**Computed net spin moment per atom and degree of spin polarisation near the Fermi level for crystals that contain oxygen**

The table holds 7 crystals that contain oxygen. It lists their net spin moment per atom and degree of spin polarisation near the Fermi level. GPAW 26.7.0 was used to compute these with PW91. Before these calculations, the structures had been relaxed with PBEsol. The column for mean atomic mass needs no calculation. It follows directly from the formula.

```
crystal,net moment per atom (μB),mean atomic mass (u),degree of spin polarisation (%)
BiFeO3 (cubic perovskite),0.530,62.6,63.72
BaSrRu2O6 (Imm2),0.360,52.3,23.20
Sr2VFeO6 (P4/mmm),0.295,37.8,32.99
Ba2CoWO6 (Fm-3m),0.300,61.3,99.93
NbCrO4 (Cmmm),0.498,34.8,85.26
NbMn2FeO6 (R3),1.100,35.5,78.46
SrCaTaFeO6 (F-43m),0.467,46.0,6.13
```

Knowing the net spin moment per atom does not help to predict the mean atomic mass for these crystals. The largest net spin moment per atom belongs to NbMn2FeO6, with 1.100 μB. The smallest belongs to Sr2VFeO6, with 0.295 μB. Consider the 3 crystals that contain strontium. On average their net spin moment per atom is 0.374 μB. The other crystals average 0.607 μB. Sr2VFeO6 has a net spin moment per atom of 0.295 μB, and Ba2CoWO6 one of 0.300 μB. These are nearly equal. The mean atomic mass is 37.8 u for Sr2VFeO6 but 61.3 u for Ba2CoWO6.